We tabulate the work function and surface energy for 11 films that contain tantalum. Every entry was calculated. The method is PBEsol, and the program is Quantum ESPRESSO.

<table>
<tr><th>crystal</th><th>crystal structure</th><th>film</th><th>work function (eV)</th><th>surface energy (J/m²)</th></tr>
<tr><td>LiTaO3(010)</td><td>Cmcm</td><td>15.1 Å</td><td>5.38</td><td>3.2</td></tr>
<tr><td>Ta2S5(010)</td><td>Pmmn</td><td>15.0 Å</td><td>5.37</td><td>0.6</td></tr>
<tr><td>TaNi2(001)</td><td>I4/mmm</td><td>3.9 Å</td><td>4.99</td><td>2.8</td></tr>
<tr><td>TaNb3(110)</td><td>Fm-3m</td><td>6.9 Å</td><td>4.75</td><td>2.4</td></tr>
<tr><td>TiTaRu2(110)</td><td>Heusler</td><td>8.8 Å</td><td>4.65</td><td>2.5</td></tr>
<tr><td>TaNbSb2(010)</td><td>Imm2</td><td>9.3 Å</td><td>4.62</td><td>2.0</td></tr>
<tr><td>TaAlCo2(110)</td><td>P4/mmm</td><td>5.9 Å</td><td>4.55</td><td>2.5</td></tr>
<tr><td>TaNb2N3(10-10)</td><td>R32</td><td>7.3 Å</td><td>4.16</td><td>3.3</td></tr>
<tr><td>TiTa2Nb2N5(100)</td><td>C2/m</td><td>3.5 Å</td><td>3.48</td><td>1.9</td></tr>
<tr><td>Zr2TaC3(001)</td><td>I4/mmm</td><td>13.8 Å</td><td>3.38</td><td>1.7</td></tr>
<tr><td>HfTaC2(10-10)</td><td>R-3m</td><td>3.7 Å</td><td>3.34</td><td>3.3</td></tr>
</table>

Knowing the work function does not help to predict the surface energy for these crystals. The work function hardly differs between LiTaO3(010) and Ta2S5(010). It is 5.38 eV and 5.37 eV. The surface energy is clearly different, at 3.2 J/m² and 0.6 J/m².